Volume per atom and density of crystals of four elements

The 18 crystals of four elements in this table are compared by volume per atom and density. The calculations used r2SCAN+rVV10 and were run in the unnamed code.

| crystal | structure | volume per atom (Å³) | density (g/cm³) |
|---|---|---|---|
| ReW3Te4Se4 | P3m1 | 23.1 | 9.35 |
| CaHf2PbO6 | Imm2 | 13.3 | 8.76 |
| TiFePb2O6 | P4/mmm | 11.8 | 8.68 |
| Sn3Pb3Te5S | Pmmm | 31.7 | 7.19 |
| ScNbPb2F6 | Amm2 | 15.8 | 7.01 |
| Ti2Nb2CN3 | P4mm | 10.2 | 6.80 |
| Cr2WMoSi8 | P-1 | 12.5 | 6.73 |
| Ge2Sb4Te7Se | Cm | 30.5 | 6.24 |
| Hf3SnSe2S6 | C2/m | 23.5 | 5.90 |
| GeBi3SbS7 | P3m1 | 24.7 | 5.86 |
| Sr3Nb2CdO9 | P-3m1 | 13.8 | 5.67 |
| GaIn2AsP2 | Cc | 24.3 | 4.96 |
| ZrHf2TiS8 | P2/m | 21.8 | 4.79 |
| Y2ScAlO6 | P-6m2 | 12.6 | 4.57 |
| ScPbPI2 | P-6m2 | 39.3 | 4.54 |
| Y2TiSiO7 | Cm | 13.7 | 4.02 |
| Al4SbAsP2 | R3m | 23.0 | 3.31 |
| MgSiAsP | I2_12_12_1 | 21.9 | 3.00 |

Knowing the density of a crystal in this table does not allow a useful estimate of its volume per atom. For a crystal, the density is the ratio of mean atomic mass to volume per atom. Expressed in u and Å³, this ratio times 1.6605 gives the density in g/cm³. ScPbPI2 has the largest volume per atom in the table (39.3 Å³). The smallest volume per atom is found for Ti2Nb2CN3 (10.2 Å³). Of the crystals in the table, 5 contain oxygen. Their mean volume per atom is 13.0 Å³, against 23.3 Å³ for the remaining crystals. Compare Y2ScAlO6 and ScPbPI2. Their densities, 4.57 g/cm³ and 4.54 g/cm³, are close, while their volumes per atom, 12.6 Å³ and 39.3 Å³, differ markedly.